This table contains ionisation energy, electron affinity and band gap of 11 films with (110) faces. The values come from RPBE calculations run in VASP 6.6.1. The crystal structures were relaxed with PBEsol beforehand.

| crystal | crystal structure | film | ionisation energy (eV) | electron affinity (eV) | band gap (eV) |
|---|---|---|---|---|---|
| SnO2(110) | rutile | 13.5 Å | 7.34 | 6.417 | 0.919 |
| ZrO2(110) | I4_1/amd | 5.6 Å | 6.53 | 2.511 | 4.017 |
| PbCl2(110) | fluorite | 12.2 Å | 6.41 | 2.980 | 3.429 |
| BN(110) | zinc blende | 5.1 Å | 6.34 | 3.747 | 2.597 |
| TiSnS4(110) | Imma | 7.5 Å | 5.99 | 5.317 | 0.673 |
| ZrHfO4(110) | I4_1/a | 7.1 Å | 5.63 | 2.033 | 3.601 |
| AlAs(110) | zinc blende | 10.0 Å | 5.26 | 4.471 | 0.789 |
| LiAgCl2(110) | P4/mmm | 10.7 Å | 4.93 | 3.322 | 1.609 |
| GaAs(110) | zinc blende | 10.1 Å | 4.83 | 4.021 | 0.806 |
| InAs(110) | zinc blende | 10.7 Å | 4.76 | 3.999 | 0.758 |
| AlSb(110) | zinc blende | 13.1 Å | 4.75 | 4.098 | 0.653 |

Of all entries, ZrO2(110) shows the largest band gap (4.017 eV) and AlSb(110) the smallest (0.653 eV). The data show a tendency for electron affinity to decrease as band gap increases: entries with a larger band gap mostly have a smaller electron affinity.

The tendency does not hold for SnO2(110) compared with InAs(110). With band gap values of 0.919 eV and 0.758 eV, their electron affinities are 6.417 eV and 3.999 eV, so the electron affinity of SnO2(110) is larger. Mean band gap: 2.846 eV for the 3 crystals that contain oxygen, 1.414 eV for the remaining ones.